The table lists the calculated minimum direct gap and density of 14 crystals that contain nitrogen. All values were obtained with r2SCAN+D3(BJ) in GPAW 26.7.0.

| crystal | minimum direct gap (eV) | density (g/cm³) |
|---|---|---|
| AlN (zinc blende) | 4.967 | 3.28 |
| AlBSbN (P-6m2) | 0.373 | 3.98 |
| B4PN3 (P-6m2) | 0.201 | 2.26 |
| Al2GaInN4 (P-42m) | 2.437 | 5.18 |
| B4PN3 (P-43m) | 2.110 | 3.32 |
| InBN2 (R3) | 0.450 | 5.25 |
| CaMg2AsN (P4/mmm) | 0.509 | 3.50 |
| ScB5N6 (P-62m) | 2.915 | 2.70 |
| Ga3AlN4 (P-43m) | 2.868 | 5.38 |
| InB3PN3 (Pmm2) | 0.448 | 3.71 |
| Al3BN4 (P-43m) | 4.021 | 3.35 |
| GaBPN (P-6m2) | 0.711 | 3.39 |
| BN (wurtzite) | 9.038 | 3.52 |
| B6PN5 (P-6m2) | 0.164 | 2.26 |

With 9.038 eV, BN has the largest minimum direct gap of all crystals in the table, whereas the minimum direct gap of B6PN5 is smallest, at 0.164 eV. Within this set, the densities and minimum direct gaps show no evident correlation. The 5 crystals that contain phosphorus have a mean minimum direct gap of 0.727 eV, whereas the mean for the remaining crystals is 3.064 eV.